**Formation energy and volume per atom of crystals of space group Fd-3m from calculation**

I ran PBE calculations in GPAW for 14 crystals of space group Fd-3m, and the table gives the formation energy and volume per atom that came out of them.

```
crystal,formation energy (eV/atom),volume per atom (Å³)
CsSbP2,0.404,47.52
GeSnTe2,-0.172,29.78
Al3Te4,-0.320,28.61
KMo2S6,-0.376,27.76
NaSbSe2,-0.634,26.26
KRe2S6,-0.195,25.88
KOs2S6,-0.094,24.06
Ag2BrCl,-0.414,23.47
NaGe,0.043,22.11
CsMo2O6,-1.995,15.58
PdPt,-0.024,15.40
LiZn,-0.211,14.70
AlH3,-0.012,11.56
Y2Si2O7,-3.051,10.36
```

The volume per atom ranges from 10.36 Å³ for Y2Si2O7 to 47.52 Å³ for CsSbP2. As far as this table goes, the volume per atom does not follow the formation energy in any recognisable way.

As a rule, PBE overestimates volumes slightly and therefore underestimates densities slightly.